Films with (110) faces compared by surface energy and mean nearest-neighbour distance

Below are surface energy and mean nearest-neighbour distance for 10 films with (110) faces. All values come from PET-OMat-S calculations run in UPET 0.3.1.

<table>
<tr><th>crystal</th><th>crystal structure</th><th>film</th><th>surface energy (J/m²)</th><th>mean nearest-neighbour distance (Å)</th></tr>
<tr><td>Na2Te(110)</td><td>antifluorite</td><td>10.2 Å</td><td>0.3</td><td>3.0961</td></tr>
<tr><td>MgTe2(110)</td><td>Pa-3</td><td>7.4 Å</td><td>0.4</td><td>2.8125</td></tr>
<tr><td>SiO2(110)</td><td>C222_1</td><td>4.3 Å</td><td>0.5</td><td>1.6386</td></tr>
<tr><td>YTaO4(110)</td><td>C2/c</td><td>9.5 Å</td><td>1.0</td><td>1.9668</td></tr>
<tr><td>Mn2NiAu(110)</td><td>P4/mmm</td><td>8.3 Å</td><td>1.4</td><td>2.5487</td></tr>
<tr><td>NiGe(110)</td><td>Pnma</td><td>8.7 Å</td><td>1.4</td><td>2.3155</td></tr>
<tr><td>ZnNi2Cu(110)</td><td>Heusler</td><td>4.0 Å</td><td>1.6</td><td>2.4612</td></tr>
<tr><td>Ti(110)</td><td>fcc</td><td>10.0 Å</td><td>1.8</td><td>2.8055</td></tr>
<tr><td>FeCoNi2(110)</td><td>Pmmm</td><td>8.0 Å</td><td>2.1</td><td>2.4436</td></tr>
<tr><td>MnFe2Co(110)</td><td>P4mm</td><td>8.0 Å</td><td>2.4</td><td>2.4066</td></tr>
</table>

MnFe2Co(110) has the highest surface energy in the table (2.4 J/m²), and Na2Te(110) has the lowest surface energy (0.3 J/m²). The table shows no clear relation between surface energy and mean nearest-neighbour distance.